For this entry we calculated the minimum direct gaps of 14 crystals of space group P-3m1, using AM05 as implemented in Quantum ESPRESSO. Keep in mind that the geometries were taken from a PBE relaxation done beforehand. The mean atomic mass column is taken from the formula, not from any of the runs.

| crystal | minimum direct gap (eV) | mean atomic mass (u) |
|---|---|---|
| La2O3 | 3.947 | 65 |
| Rb2HfF6 | 7.150 | 51 |
| W2MoO9 | 0.511 | 51 |
| BaMg2P2 | 1.739 | 50 |
| ScIn3O6 | 1.193 | 49 |
| LaLuAl2O6 | 3.663 | 46 |
| Y2O3 | 4.359 | 45 |
| Rb2SnF6 | 5.147 | 45 |
| Rb2ZrF6 | 6.871 | 42 |
| LuYAl2O6 | 3.884 | 41 |
| LaYAl2O6 | 3.610 | 38 |
| LuScAl2O6 | 4.117 | 37 |
| Rb2TiF6 | 4.911 | 37 |
| Na2GaCoO4 | 0.867 | 30 |

As far as this table goes, the mean atomic mass and the minimum direct gap are not related in any obvious way. The minimum direct gap ranges from 0.511 eV for W2MoO9 up to 7.150 eV for Rb2HfF6. Each step down the group in Rb2TiF6 4.911 eV, Rb2ZrF6 6.871 eV, Rb2HfF6 7.150 eV brings a higher value of the minimum direct gap. The mean minimum direct gap is 6.020 eV among the 4 crystals that contain fluorine and 2.789 eV among the rest.